### Crystals that contain titanium: minimum direct gaps

This table contains 15 crystals that contain titanium. Their minimum direct gaps were not taken from experiment but calculated with HSE03 in VASP. Prior to these calculations, all structures were relaxed with PBE. The mean atomic mass is not a calculated result but follows directly from the chemical formula.

```json
[
  {"crystal": "ZrTi2Pb3O9", "structure": "Pmm2", "mean atomic mass (u)": 64, "minimum direct gap (eV)": 3.5},
  {"crystal": "Ba2TiPbO6", "structure": "Fm-3m", "mean atomic mass (u)": 63, "minimum direct gap (eV)": 2.4},
  {"crystal": "Ba2HfTiO6", "structure": "Fm-3m", "mean atomic mass (u)": 60, "minimum direct gap (eV)": 3.6},
  {"crystal": "Hf2TiSnO8", "structure": "P-42m", "mean atomic mass (u)": 54, "minimum direct gap (eV)": 4.6},
  {"crystal": "Ba2ZrTiO6", "structure": "Fm-3m", "mean atomic mass (u)": 51, "minimum direct gap (eV)": 3.5},
  {"crystal": "SrTi2PbO6", "structure": "P4mm", "mean atomic mass (u)": 49, "minimum direct gap (eV)": 3.3},
  {"crystal": "Ti2GePbO6", "structure": "I4mm", "mean atomic mass (u)": 47, "minimum direct gap (eV)": 3.7},
  {"crystal": "Zr2HfTiO8", "structure": "P-4m2", "mean atomic mass (u)": 45, "minimum direct gap (eV)": 3.5},
  {"crystal": "TiAl2PbO6", "structure": "I-42m", "mean atomic mass (u)": 41, "minimum direct gap (eV)": 2.1},
  {"crystal": "Na2TiWO6", "structure": "R3", "mean atomic mass (u)": 37, "minimum direct gap (eV)": 3.3},
  {"crystal": "TiS2", "structure": "Pca2_1", "mean atomic mass (u)": 37, "minimum direct gap (eV)": 1.1},
  {"crystal": "BaCaTi2O6", "structure": "P4/mmm", "mean atomic mass (u)": 37, "minimum direct gap (eV)": 3.2},
  {"crystal": "TiO2", "structure": "Pbcn", "mean atomic mass (u)": 27, "minimum direct gap (eV)": 3.8},
  {"crystal": "TiSiO4", "structure": "F-43m", "mean atomic mass (u)": 23, "minimum direct gap (eV)": 5.7},
  {"crystal": "TiSiO4", "structure": "P2", "mean atomic mass (u)": 23, "minimum direct gap (eV)": 5.2}
]
```

The minimum direct gap ranges from 1.1 eV for TiS2 to 5.7 eV for TiSiO4 (F-43m). When the crystals are ordered by minimum direct gap, the values of the mean atomic mass show no clear trend.